**Crystals of the CsCl type: volume per atom, Grüneisen parameter and heat capacity at 300 K**

The table lists the volume per atom, Grüneisen parameter and heat capacity at 300 K of 15 crystals of the CsCl type. The values were calculated with PET-OMAD-S in UPET 0.3.1. The mean atomic mass was not computed in the calculations. It is derived from the formula.

```
crystal  mean atomic mass (u)  volume per atom (Å³)  Grüneisen parameter at 300 K  isobaric heat capacity at 300 K (J/(K·mol of atoms))
SrHg                      144                29.985                           1.7                                                  25.6
LuRu                      138                17.757                           1.8                                                  24.6
ScZn                       55                17.967                           1.4                                                  24.2
BaSr                      112                55.318                          -0.4                                                  24.8
MgTl                      114                23.530                           1.9                                                  25.5
HfBe                       94                14.796                           1.1                                                  20.9
BaLi                       72                40.545                           0.4                                                  24.2
CsCl                       84                33.541                           2.3                                                  27.2
BeNi                       34                 8.635                           1.5                                                  19.8
CsI                       130                45.624                           1.8                                                  26.5
CsBr                      106                38.059                           2.2                                                  27.4
TiFe                       52                12.404                           1.7                                                  22.8
LiTl                      106                19.930                           1.8                                                  24.7
AlRu                       64                13.154                           1.8                                                  22.5
TiRe                      117                14.654                           1.6                                                  23.2
```

The table shows a tendency. The larger the volume per atom, the higher the heat capacity at 300 K, in most cases. BaSr goes against this tendency when set beside CsCl. Its volume per atom is larger (55.318 Å³ against 33.541 Å³). Its heat capacity at 300 K is lower (24.8 J/(K·mol of atoms) against 27.2 J/(K·mol of atoms)). The comparison of BaLi with MgTl also runs against the tendency. The volume per atom of BaLi is 40.545 Å³, and that of MgTl is 23.530 Å³. The heat capacity at 300 K of BaLi, however, is lower, at 24.2 J/(K·mol of atoms) compared with 25.5 J/(K·mol of atoms). Averaged over the 3 crystals that contain caesium, the heat capacity at 300 K is 27.0 J/(K·mol of atoms). Averaged over the others, it is 23.6 J/(K·mol of atoms).